## Band gap and mean nearest-neighbour distance in a set of crystals that contain strontium

The following table gives the band gap and mean nearest-neighbour distance for 12 crystals that contain strontium. The values are results of PBE calculations run in VASP 6.6.1.

```
crystal               band gap (eV)  mean nearest-neighbour distance (Å)
BaSrMn2O6 (P6_3/mmc)            0.5                                 2.10
Sr2TiNbO6 (Fm-3m)               0.0                                 2.16
Cs5Sr2BiSb2 (I4mm)              0.2                                 3.78
Na5Sr2As3 (I4/mmm)              0.3                                 3.15
Sr2ZrNbO6 (P4/mmm)              0.0                                 2.21
SrAuAs (P6_3/mmc)               0.0                                 2.87
SrCaPt3O8 (R3m)                 0.7                                 2.10
Sr2HfO4 (Pbam)                  3.5                                 2.22
Sr2NbSnO6 (P4/mmm)              0.0                                 2.21
SrZn2P2 (P-3m1)                 0.8                                 2.59
Sr5P3O12 (P-1)                  0.0                                 1.91
SrMgTeO (Cmcm)                  1.7                                 2.41
```

For the crystals considered here, the mean nearest-neighbour distance and the band gap vary largely independently of each other. A similar mean nearest-neighbour distance does not imply a similar band gap. For Sr2HfO4 and Sr2NbSnO6, the mean nearest-neighbour distance is 2.22 Å and 2.21 Å, respectively, while the band gap is 3.5 eV and 0.0 eV.